Worked example: Fermi velocity and density of states near the Fermi level of crystals that contain aluminium

Using r2SCAN+rVV10 as implemented in VASP, the Fermi velocity and density of states near the Fermi level were calculated for 10 crystals that contain aluminium. The results are shown below. The structures were not relaxed with the same method: that step was done earlier with r2SCAN. Keep in mind that the mean atomic mass needs no calculation of this kind, since the formula alone fixes it.

```
crystal      structure  mean Fermi velocity (×10⁵ m/s)  DOS within 0.2 eV of the Fermi level (states/eV per atom)  mean atomic mass (u)
TiAlNi2        Heusler                            3.23                                                       0.82                  48.1
AlPt3       Cu3Au type                            3.97                                                       0.65                 153.1
AlRhRuMo          P4mm                            5.01                                                       0.63                  81.7
NbAlRhRu          P4mm                            4.32                                                       0.60                  81.0
AlRhRuW           P4mm                            5.37                                                       0.58                 103.7
GaAlAs2           R-3m                            7.29                                                       0.48                  61.6
Sc2AlGa         P4/mmm                            4.34                                                       0.39                  46.7
NbAlRu2         P4/mmm                            4.68                                                       0.29                  80.5
Al2Cu     antifluorite                           11.82                                                       0.27                  39.2
MgAlAg2        Heusler                           13.75                                                       0.20                  66.8
```

If we order the crystals by Fermi velocity, the density of states near the Fermi level mostly falls along the list. Not every pair follows this. Although AlRhRuMo has a higher Fermi velocity than Sc2AlGa (5.01 ×10⁵ m/s against 4.34 ×10⁵ m/s), its density of states near the Fermi level is higher (0.63 states/eV per atom against 0.39 states/eV per atom). Looking down the Fermi velocity column, the largest value belongs to MgAlAg2 (13.75 ×10⁵ m/s) and the smallest to TiAlNi2 (3.23 ×10⁵ m/s).